**Films with (11-20) faces: surface energy, density of states near the Fermi level and work function**

This page collects calculated surface energy, density of states near the Fermi level and work function for 7 films with (11-20) faces. The calculations used PBEsol in VASP.

| crystal | crystal structure | film | surface energy (J/m²) | DOS within 0.2 eV of the Fermi level (states/eV per atom) | work function (eV) |
|---|---|---|---|---|---|
| CaIn2(11-20) | P6_3/mmc | 9.7 Å | 0.9 | 0.598 | 4.02 |
| MgCu3(11-20) | R-3m | 5.4 Å | 1.1 | 0.433 | 3.83 |
| Nb3VN4(11-20) | P-6m2 | 5.8 Å | 2.8 | 0.719 | 3.92 |
| ZrNb3C2N2(11-20) | P3m1 | 7.7 Å | 3.2 | 0.607 | 3.88 |
| ZrNbCN(11-20) | P3m1 | 7.8 Å | 3.3 | 0.557 | 3.65 |
| RuRe(11-20) | R-3m | 5.4 Å | 3.3 | 0.860 | 4.64 |
| ZrTaC2(11-20) | R-3m | 8.0 Å | 3.5 | 0.294 | 3.66 |

Where the work function is larger, the density of states near the Fermi level is usually higher too. CaIn2(11-20) breaks the pattern when set beside Nb3VN4(11-20). Its work function is larger (4.02 eV against 3.92 eV). Its density of states near the Fermi level, however, is lower (0.598 states/eV per atom against 0.719 states/eV per atom).

The highest density of states near the Fermi level in the table belongs to RuRe(11-20), at 0.860 states/eV per atom. The lowest belongs to ZrTaC2(11-20), at 0.294 states/eV per atom. 3 crystals in the table contain zirconium. Their mean density of states near the Fermi level is 0.486 states/eV per atom, compared with 0.652 states/eV per atom for the remaining ones.